The table below lists the distance to the site's neighbours, substitution energy and density of states near the Fermi level of 8 bismuth-doped crystals. All values were calculated with r2SCAN+SOC in the unnamed plane-wave code.

```
crystal  crystal structure                      defect  mean distance to neighbours (Å)  substitution energy (eV)  DOS within 0.4 eV of the Fermi level (states/eV per atom)
Mo3Sn                Pm-3n  Bi-doped, cell of 32 atoms                             2.88                     1.950                                                       0.56
CoSi2             fluorite  Bi-doped, cell of 24 atoms                             2.45                     3.523                                                       0.30
Al                     fcc  Bi-doped, cell of 36 atoms                             2.99                     2.174                                                       0.37
NiSi                 P2_13  Bi-doped, cell of 32 atoms                             2.81                     3.408                                                       0.32
HfC              rock salt  Bi-doped, cell of 32 atoms                             2.43                     8.794                                                       0.20
W2B                 I4/mcm  Bi-doped, cell of 24 atoms                             2.86                     5.872                                                       0.47
AlRu             CsCl type  Bi-doped, cell of 32 atoms                             2.65                     3.156                                                       0.69
TaC              rock salt  Bi-doped, cell of 54 atoms                             2.33                     7.944                                                       0.26
```

As a rough trend, the distance to the site's neighbours is smaller for crystals whose substitution energy is higher. Bi-doped W2B departs from this tendency: its substitution energy is higher than that of Bi-doped AlRu (5.872 eV against 3.156 eV), yet its distance to the site's neighbours is larger (2.86 Å against 2.65 Å). Bi-doped Al has the largest distance to the site's neighbours in the table (2.99 Å), while the smallest distance to the site's neighbours belongs to Bi-doped TaC (2.33 Å).